### Drude plasma energy and product of resistivity and mean free path in crystals of the CsCl type, calculated values

The Drude plasma energy and product of resistivity and mean free path shown for these 10 crystals of the CsCl type come from LDA calculations run in Elk. Before these calculations, the structures had been relaxed with PBEsol. No calculation is needed for the mean atomic mass, which the formula fixes.

<table>
<tr><th>crystal</th><th>Drude plasma energy (eV)</th><th>resistivity × mean free path (×10⁻¹⁶ Ω m²)</th><th>mean atomic mass (u)</th></tr>
<tr><td>HfRu</td><td>4.50</td><td>20.38</td><td>139.8</td></tr>
<tr><td>TaMo</td><td>8.24</td><td>6.62</td><td>138.4</td></tr>
<tr><td>TiRu</td><td>5.04</td><td>14.13</td><td>74.5</td></tr>
<tr><td>NbV</td><td>8.48</td><td>3.61</td><td>71.9</td></tr>
<tr><td>AlRh</td><td>4.95</td><td>16.81</td><td>64.9</td></tr>
<tr><td>ZnCu</td><td>9.78</td><td>7.06</td><td>64.5</td></tr>
<tr><td>AlRu</td><td>7.87</td><td>5.54</td><td>64.0</td></tr>
<tr><td>VCr</td><td>7.56</td><td>5.61</td><td>51.5</td></tr>
<tr><td>AlCo</td><td>4.08</td><td>16.66</td><td>43.0</td></tr>
<tr><td>AlNi</td><td>7.34</td><td>7.15</td><td>42.8</td></tr>
</table>

HfRu has the largest product of resistivity and mean free path in the table (20.38 ×10⁻¹⁶ Ω m²). The smallest belongs to NbV (3.61 ×10⁻¹⁶ Ω m²). Crystals with a larger product of resistivity and mean free path tend to have a lower Drude plasma energy, though not in every case. ZnCu has a larger product of resistivity and mean free path than AlRu (7.06 ×10⁻¹⁶ Ω m² against 5.54 ×10⁻¹⁶ Ω m²). Its Drude plasma energy, at 9.78 eV, is nevertheless higher than the 7.87 eV of AlRu.